### Crystals that contain ruthenium compared by minimum optical phonon frequency and net spin moment per atom

This table gives calculated minimum optical phonon frequency and net spin moment per atom of 6 crystals that contain ruthenium. The calculations were done with PBEsol in Quantum ESPRESSO 7.5.

<table>
<tr><th>crystal</th><th>min. optical phonon at Γ (cm⁻¹)</th><th>net moment per atom (μB)</th></tr>
<tr><td>Co2RuSi (Heusler)</td><td>174</td><td>0.97</td></tr>
<tr><td>V2FeRu (P4/mmm)</td><td>138</td><td>0.30</td></tr>
<tr><td>Fe2PdRu (P4/mmm)</td><td>134</td><td>1.78</td></tr>
<tr><td>RuGe2 (I4/mmm)</td><td>123</td><td>0.08</td></tr>
<tr><td>Sr2ScRuO6 (Fm-3m)</td><td>-125</td><td>0.25</td></tr>
<tr><td>Ca2ScRuO6 (Fm-3m)</td><td>-212</td><td>0.22</td></tr>
</table>

The minimum optical phonon frequency ranges from -212 cm⁻¹ for Ca2ScRuO6 to 174 cm⁻¹ for Co2RuSi. For most crystals, the higher the minimum optical phonon frequency, the larger the net spin moment per atom. Co2RuSi and Fe2PdRu go against this. Co2RuSi has the higher minimum optical phonon frequency (174 cm⁻¹ against 134 cm⁻¹), yet its net spin moment per atom, 0.97 μB, is smaller than that of Fe2PdRu, 1.78 μB.

Where the table shows a negative phonon frequency, the mode is imaginary and the structure is not stable in this form.